### Density and mean nearest-neighbour distance for a set of crystals of space group R3m

For this exercise I calculated the density and mean nearest-neighbour distance of 6 crystals of space group R3m with PBE, running ABINIT 10.8.3, and collected the results in the table below. The mean atomic mass column is taken from the formula, not from the calculations.

| crystal | density (g/cm³) | mean atomic mass (u) | mean nearest-neighbour distance (Å) |
|---|---|---|---|
| Hg2TeS | 7.3 | 140 | 2.6612 |
| Cd2TeS | 5.2 | 96 | 2.6441 |
| Zn2TeS | 4.9 | 73 | 2.4421 |
| ZrSnPb2O6 | 8.1 | 72 | 2.1408 |
| Al2SbAs | 3.9 | 63 | 2.5402 |
| ZnCdO2 | 6.0 | 52 | 2.0422 |

The mean nearest-neighbour distance ranges from 2.0422 Å for ZnCdO2 up to 2.6612 Å for Hg2TeS. Crystals with a higher mean atomic mass mostly have a larger mean nearest-neighbour distance as well. Compare Zn2TeS with Al2SbAs: with mean atomic mass values of 73 u and 63 u, the mean atomic mass of Zn2TeS is higher. Its mean nearest-neighbour distance, however, is smaller, at 2.4421 Å against 2.5402 Å. Take the series Zn2TeS 2.4421 Å, Cd2TeS 2.6441 Å, Hg2TeS 2.6612 Å. One element goes down its group step by step, and each step raises the mean nearest-neighbour distance.